# Maximum atomic spin moments in a set of crystals that contain zinc

For 11 crystals that contain zinc, the maximum atomic spin moments were calculated with revPBE, using GPAW 26.7.0, and are listed in the table. All geometries had been relaxed with PBEsol prior to the calculations reported here. The mean atomic mass comes from the formula of each crystal rather than from the calculations.

| crystal | max. spin moment of an atom (μB) | mean atomic mass (u) |
|---|---|---|
| ZnCoTe2 (P-4m2) | 1.68 | 95 |
| MnZnTe2 (P-4m2) | 3.95 | 94 |
| MnZnSe2 (P3m1) | 4.21 | 70 |
| MnZnAs (P4/nmm) | 2.93 | 65 |
| ZnFe2S4 (spinel) | 0.93 | 44 |
| Mn2ZnS4 (spinel) | 1.97 | 43 |
| ZnCr2S4 (spinel) | 2.70 | 43 |
| ZnCoO2 (Cm) | 2.27 | 39 |
| ZnNiO2 (Cm) | 1.30 | 39 |
| MnZnO2 (P3m1) | 4.31 | 38 |
| ZnCu3F8 (Cmmm) | 0.75 | 34 |

The maximum atomic spin moment ranges from 0.75 μB for ZnCu3F8 to 4.31 μB for MnZnO2. Across these entries, the mean atomic mass and the maximum atomic spin moment vary without an evident pattern between them. On average, the maximum atomic spin moment is 3.47 μB for the 5 crystals that contain manganese, and 1.60 μB for the rest. For ZnCoTe2 and MnZnTe2, the mean atomic mass is almost the same (95 u against 94 u), whereas the maximum atomic spin moment differs clearly (1.68 μB against 3.95 μB).